The table lists the formation energy and basal-plane Drude plasma energy of 12 crystals of space group I4/mmm. All values were calculated with PBEsol in the unnamed plane-wave code.

| crystal | formation energy (eV/atom) | basal-plane Drude plasma energy (eV) |
|---|---|---|
| HfNb2N3 | −1.420 | 9.7 |
| Zr2HfC3 | −0.956 | 3.0 |
| CsO2 | −0.851 | 1.4 |
| HfAu2 | −0.611 | 3.1 |
| Cu2AgPt | −0.040 | 6.1 |
| InNi3 | −0.065 | 3.9 |
| AgSn3 | 0.061 | 8.0 |
| LiCd2P2 | −0.021 | 2.4 |
| NiCu2Ag | 0.127 | 5.6 |
| YRh2Si2 | −1.183 | 3.7 |
| TaNi2 | −0.350 | 4.4 |
| TiVGe | −0.634 | 4.0 |

The formation energy ranges from −1.420 eV/atom for HfNb2N3 to 0.127 eV/atom for NiCu2Ag. Across the table, the basal-plane Drude plasma energy does not predict the formation energy in any clear way. The 3 crystals that contain silver have a mean formation energy of 0.049 eV/atom. The others have a mean of −0.677 eV/atom.